I calculated the volume per atom and formation energy of 9 crystals of space group Pa-3 with rev-vdW-DF2 in VASP and list the results in the table below.

```
crystal  volume per atom (Å³)  formation energy (eV/atom)
NbS2                     18.6                       −0.81
CrS2                     15.3                       −0.67
CrSe2                    18.4                       −0.38
PdTe2                    24.5                       −0.29
PdSe2                    20.1                       −0.27
CrTe2                    23.7                       −0.10
MnTe2                    23.9                       −0.10
SiSe2                    19.8                       −0.02
MoTe2                    25.3                        0.12
```

The volume per atom ranges from 15.3 Å³ for CrS2 to 25.3 Å³ for MoTe2. I observe a tendency for the volume per atom to increase along with the formation energy, with some exceptions. An exception is found for SiSe2 and PdTe2: the formation energy of SiSe2 is higher (−0.02 eV/atom against −0.29 eV/atom), yet its volume per atom is smaller (19.8 Å³ against 24.5 Å³). The series CrS2 15.3 Å³, CrSe2 18.4 Å³, CrTe2 23.7 Å³ shows a steady rise in volume per atom from one member to the next.